## Table: static permittivity, transverse speed of sound and minimum optical phonon frequency for crystals that contain aluminium

Runs with PBEsol in Quantum ESPRESSO give the static permittivity, transverse speed of sound and minimum optical phonon frequency of 11 crystals that contain aluminium shown below.

| crystal | static relative permittivity | transverse speed of sound (km/s) | min. optical phonon at Γ (cm⁻¹) |
|---|---|---|---|
| ScAl2GaN4 (P-42m) | 10.5 | 4.37 | 206 |
| AlCuO2 (P6_3/mmc) | 9.6 | 4.02 | 75 |
| Al2InN3 (P-3m1) | 26.1 | 5.06 | 155 |
| Al2O3 (Cmc2_1) | 5.6 | 4.12 | 151 |
| ScAl2GaN4 (I-4) | 10.5 | 4.39 | 226 |
| Al3AsP2 (Imm2) | 10.9 | 3.93 | 106 |
| Al3AsP2 (I-4m2) | 10.9 | 3.92 | 102 |
| ScAl3N4 (Pm-3m) | 34.0 | 6.88 | 256 |
| Al4SeC2S (I-4) | 11.3 | 4.46 | 157 |
| Al5InP6 (P3m1) | 11.0 | 3.83 | 46 |
| Al2GaN3 (I4/mmm) | 24.3 | 6.14 | 204 |

Crystals with a higher minimum optical phonon frequency tend to have a higher transverse speed of sound as well. Compare ScAl2GaN4 (P-42m) with Al2InN3: the minimum optical phonon frequency of ScAl2GaN4 (P-42m) is higher at 206 cm⁻¹ (against 155 cm⁻¹), but its transverse speed of sound of 4.37 km/s is lower than the 5.06 km/s of Al2InN3. The transverse speed of sound ranges from 3.83 km/s for Al5InP6 to 6.88 km/s for ScAl3N4. These calculations do not show whether all of these crystals can be made. Some exist only on paper.